Maximum atomic spin moment, maximum gap near the Fermi level and distance to the site's neighbours of point defects in crystals that contain oxygen

This table gathers calculated maximum atomic spin moment, maximum gap near the Fermi level and distance to the site's neighbours for 14 point defects in crystals that contain oxygen. The calculations were done in VASP with PBEsol.

| crystal | crystal structure | defect | max. spin moment of an atom (μB) | max. gap near the Fermi level (eV) | mean distance to neighbours (Å) |
|---|---|---|---|---|---|
| YAlO3 | R32 | Ca-doped, cell of 40 atoms | 0.05 | 4.133 | 2.347 |
| ZrO2 | P4_2/nmc | Lu-doped, cell of 24 atoms | 0.05 | 3.879 | 2.233 |
| LaVO4 | P2_1/c | W-doped, cell of 24 atoms | 0.57 | 3.101 | 1.830 |
| SiO2 | P3_121 | 16.7% Sb | 0.22 | 2.716 | 1.989 |
| AlBiO3 | R3c | Cd-doped, cell of 40 atoms | 0.16 | 2.542 | 2.223 |
| Al2O3 | C2/m | 16.7% N | 0.52 | 2.528 | 1.851 |
| HfSO | P2_13 | As-doped, cell of 24 atoms | 0.28 | 1.736 | 2.938 |
| Ga2O3 | C2/m | 8.33% Hg | 0.18 | 1.500 | 2.130 |
| MgZnSiO4 | Imma | Sb-doped, cell of 28 atoms | 0.25 | 1.053 | 2.176 |
| Ti2GaCuO6 | R3 | Mn-doped, cell of 40 atoms | 4.23 | 0.892 | 2.038 |
| BaSrTi2O6 | P4mm | 16.7% N | 0.47 | 0.871 | 1.954 |
| ScZnGaO4 | R3m | P-doped, cell of 28 atoms | 0.32 | 0.693 | 2.455 |
| ZnSnO3 | R-3 | Cu-doped, cell of 40 atoms | 0.62 | 0.570 | 2.133 |
| FeBO3 | R-3c | Mg-doped, cell of 40 atoms | 3.75 | 0.244 | 2.086 |

As a rule of thumb for this table, the maximum atomic spin moment is smaller in crystals whose maximum gap near the Fermi level is larger. The tendency does not hold everywhere. Compare W-doped LaVO4 and Ga2O3 with 8.33% Hg: the maximum gap near the Fermi level is 3.101 eV for W-doped LaVO4 and 1.500 eV for Ga2O3 with 8.33% Hg, while the maximum atomic spin moment is 0.57 μB for W-doped LaVO4 and 0.18 μB for Ga2O3 with 8.33% Hg, so the maximum atomic spin moment of W-doped LaVO4 is larger. Likewise, Al2O3 with 16.7% N has a larger maximum gap near the Fermi level than Sb-doped MgZnSiO4 (2.528 eV and 1.053 eV, respectively), while its maximum atomic spin moment is larger (0.52 μB against 0.25 μB).